### Debye temperature, maximum zone-centre phonon frequency without LO shift and longitudinal speed of sound of crystals with the rock-salt structure

The table lists the Debye temperature, maximum zone-centre phonon frequency without LO shift and longitudinal speed of sound of 10 crystals with the rock-salt structure, calculated with PBE in GPAW.

| crystal | elastic Debye temperature (K) | max. phonon at Γ, no LO shift (cm⁻¹) | longitudinal speed of sound (km/s) |
|---|---|---|---|
| AgBr | 135.71 | 69.06 | 2.86 |
| AgCl | 136.25 | 94.76 | 3.10 |
| BaSe | 208.66 | 100.47 | 3.65 |
| LaSb | 220.92 | 117.56 | 3.85 |
| CdS | 293.07 | 120.37 | 4.51 |
| LaSe | 245.35 | 176.57 | 4.21 |
| ScBi | 220.76 | 183.08 | 3.61 |
| InN | 479.93 | 250.23 | 5.92 |
| ScP | 541.22 | 301.57 | 7.38 |
| VC | 950.55 | 540.75 | 10.04 |

The maximum zone-centre phonon frequency without LO shift ranges from 69.06 cm⁻¹ for AgBr to 540.75 cm⁻¹ for VC. Most crystals with a higher maximum zone-centre phonon frequency without LO shift also have a higher Debye temperature, with some exceptions. Compare ScBi and CdS. With 183.08 cm⁻¹, the maximum zone-centre phonon frequency without LO shift of ScBi is higher than the 120.37 cm⁻¹ of CdS, yet its Debye temperature, 220.76 K, is lower than 293.07 K.